**Calculated minimum optical phonon frequency, lattice parameter a, maximum zone-centre phonon frequency without LO shift and band gap across crystals with the cubic perovskite structure**

Using LDA in the unnamed plane-wave code, we calculated the minimum optical phonon frequency, lattice parameter a, maximum zone-centre phonon frequency without LO shift and band gap of 6 crystals with the cubic perovskite structure, and the results are listed below.

\begin{tabular}{lrrrr}
\hline
crystal & min. optical phonon at Γ (cm⁻¹) & a (Å) & max. phonon at Γ, no LO shift (cm⁻¹) & band gap (eV) \\
\hline
CsCaH3 & 117 & 4.469 & 1110.22 & 2.668 \\
NaSbO3 & 59 & 3.882 & 772.16 & 0.000 \\
LaAlO3 & 165 & 3.738 & 690.73 & 3.513 \\
BaSnO3 & 128 & 4.083 & 639.29 & 1.138 \\
BaZrO3 & 91 & 4.147 & 527.34 & 3.198 \\
RbAgF3 & 76 & 4.257 & 477.77 & 0.000 \\
\hline
\end{tabular}

There is a general tendency for the minimum optical phonon frequency to be higher in crystals whose band gap is larger. Counterexample: BaZrO3, band gap 3.198 eV, minimum optical phonon frequency 91 cm⁻¹, against BaSnO3, band gap 1.138 eV, minimum optical phonon frequency 128 cm⁻¹. The band gap is larger for BaZrO3, the minimum optical phonon frequency lower. The highest minimum optical phonon frequency in the table belongs to LaAlO3 (165 cm⁻¹). The lowest minimum optical phonon frequency belongs to NaSbO3 (59 cm⁻¹).